# Crystals that contain magnesium: shear modulus, Debye temperature and volume per atom

Listed are 9 crystals that contain magnesium with their shear modulus, Debye temperature and volume per atom, as calculated with SevenNet-l3i5 in SevenNet. The mean atomic mass follows directly from the composition and is not a result of the calculations.

```
crystal     structure  shear modulus (GPa)  mean atomic mass (u)  elastic Debye temperature (K)  volume per atom (Å³)
Sr3MgO          Pm-3m                 17.4                  60.6                         243.91                  31.1
MgPbTeSe          R3m                 19.5                 109.5                         190.40                  28.4
MgHgS2            R3m                 15.3                  72.3                         204.35                  25.1
LaLuMgGe2        Cmmm                 31.0                  96.7                         247.78                  23.7
Mg2Sn2SeS3         Cm                 18.8                  57.6                         246.75                  22.7
Mg11Co2         I-43m                 15.9                  29.6                         312.14                  19.5
MgZn5O6          P31m                 40.1                  37.3                         410.18                  12.4
Mg2GaInO5    P6_3/mmc                 50.7                  34.8                         474.35                  12.2
MgGe2O5          Cmcm                 72.9                  31.2                         589.11                  11.1
```

Among these crystals the shear modulus is highest for MgGe2O5 (72.9 GPa) and lowest for MgHgS2 (15.3 GPa). Crystals with a higher shear modulus generally have a higher Debye temperature. MgPbTeSe departs from this: its shear modulus is higher than that of Mg11Co2 (19.5 GPa against 15.9 GPa), yet its Debye temperature is lower (190.40 K against 312.14 K). Crystals that contain oxygen, 4 in number, average a shear modulus of 45.3 GPa, the others 20.1 GPa.